Below are calculated values of maximum atomic spin moment and maximum gap near the Fermi level for 10 point defects in crystals that contain oxygen. All calculations used PBEsol in VASP 6.6.1.

```
crystal     crystal structure                                                            defect  max. spin moment of an atom (μB)  max. gap near the Fermi level (eV)
Zr3HfO8                  Amm2                                        Nb-doped, cell of 24 atoms                              0.71                                 3.4
SrWO4                  I4_1/a                                                           6.25% N                              0.47                                 3.1
AlGaO3                    R-3                                        Hg-doped, cell of 40 atoms                              0.18                                 2.9
Zn2AlGa3O8               R-3m                               Zn-on-Ga antisite, cell of 28 atoms                              0.13                                 2.3
SrHfO3                   Pnma                                                           4.17% P                              0.31                                 2.2
ZrHfTi2O8               I-4m2                        Ti vacancy (site 2 of 2), cell of 35 atoms                              0.62                                 2.1
YCuO2                    R-3m                                                            25% Cd                              0.15                                 1.4
Sr2NiWO6                 I4/m                                        Mo-doped, cell of 40 atoms                              1.56                                 0.6
ZnSnO3                    R-3                                        Cu-doped, cell of 40 atoms                              0.62                                 0.6
SrTiO3                 P4/mmm  P-doped, +1% biaxial strain in the (001) plane, cell of 30 atoms                              0.30                                 0.4
```

For these crystals, the maximum atomic spin moment is not a useful indicator of the maximum gap near the Fermi level. The extremes of maximum atomic spin moment are 1.56 μB for Mo-doped Sr2NiWO6 and 0.13 μB for the Zn-on-Ga antisite in Zn2AlGa3O8.